**Volume per atom and density in crystals of three elements**

This table gives calculated volume per atom and density of 11 crystals of three elements. The calculations were done with PET-OMAD-S in UPET. The mean atomic mass is not a calculated result. It follows from the chemical formula.

```
crystal,structure,volume per atom (Å³),mean atomic mass (u),density (g/cm³)
W2MoSi6,C2/m,13.342,70.2,8.742
TiZnAg2,Heusler,15.689,82.2,8.705
Al3RhRu2,P-3m1,13.097,64.3,8.156
Al2CoRu,P2_1,12.750,53.5,6.967
SrPdTe,I4_1md,26.474,107.2,6.725
In4AsN3,Amm2,18.310,72.0,6.532
NbV3C4,Pm-3m,9.400,36.7,6.487
TiAlNi2,Heusler,12.373,48.1,6.450
Na4PbO4,P-1,15.742,40.4,4.256
Ca2AsBr,R-3m,27.349,58.7,3.567
Si2N2O,Cmc2_1,11.995,20.0,2.774
```

The volume per atom ranges from 9.400 Å³ for NbV3C4 to 27.349 Å³ for Ca2AsBr. In general, the volume per atom increases with the mean atomic mass, though not in every case. Compare TiZnAg2 and Ca2AsBr. With 82.2 u, the mean atomic mass of TiZnAg2 is higher than the 58.7 u of Ca2AsBr, yet its volume per atom, 15.689 Å³, is smaller than 27.349 Å³.